Calculated density and mean nearest-neighbour distance of crystals of three elements

In this section we turn to 13 crystals of three elements, whose density and mean nearest-neighbour distance were calculated with Stillinger-Weber using LAMMPS 22 Jul 2025 and are set out in the table below.

| crystal | structure | density (g/cm³) | mean nearest-neighbour distance (Å) |
|---|---|---|---|
| CdHg2Te3 | I-4m2 | 7.341 | 2.80 |
| Zn7HgTe8 | Pm | 6.009 | 2.65 |
| Cd2SeS | C2 | 5.316 | 2.56 |
| Cd2HgTe3 | Imm2 | 6.601 | 2.80 |
| Zn3HgS4 | Cm | 5.148 | 2.37 |
| ZnCd5S6 | Cm | 4.737 | 2.45 |
| Cd3Te2Se | P3m1 | 5.845 | 2.71 |
| Cd2HgTe3 | Pm | 6.601 | 2.80 |
| CdHgS2 | Pmn2_1 | 6.266 | 2.53 |
| Zn2CdSe3 | Cm | 5.471 | 2.48 |
| Cd5SeS4 | Imm2 | 5.032 | 2.53 |
| Cd4Te3Se | Pmm2 | 5.855 | 2.72 |
| CdZnS2 | F-43m | 4.530 | 2.39 |

A tendency can be seen between the two properties, in that a higher density usually comes with a larger mean nearest-neighbour distance. Compare CdHgS2 and Cd3Te2Se. Although the density of CdHgS2 is higher (6.266 g/cm³ against 5.845 g/cm³), its mean nearest-neighbour distance (2.53 Å) is smaller than the 2.71 Å of Cd3Te2Se.